The following table collects calculated values of the lattice parameter a and lattice parameter b for 10 crystals of space group Pmm2 that contain copper. Each value was obtained with AM05, as implemented in SIESTA 5.4.2.

| crystal | a (Å) | b (Å) |
|---|---|---|
| Cu3Ag3Sn2 | 4.540 | 5.78 |
| In2Cu3Ag3 | 4.527 | 5.77 |
| Cu3Ag3Bi2 | 4.453 | 5.76 |
| Al2Cu3Ag3 | 4.359 | 5.51 |
| TiTaCu6 | 4.236 | 5.46 |
| TiNbCu6 | 4.227 | 5.50 |
| GaCu6Sb | 4.201 | 5.45 |
| TiCu6W | 4.188 | 5.50 |
| TiCu6Mo | 4.164 | 5.59 |
| Cu6SiSn | 4.147 | 5.48 |

The lattice parameter a ranges from 4.147 Å for Cu6SiSn to 4.540 Å for Cu3Ag3Sn2. Where the lattice parameter a is larger, the lattice parameter b is mostly larger too. The tendency does not hold for TiTaCu6 and TiCu6Mo. Of the two, TiTaCu6 has the larger lattice parameter a, at 4.236 Å compared with 4.164 Å. Its lattice parameter b, however, is smaller: 5.46 Å compared with 5.59 Å.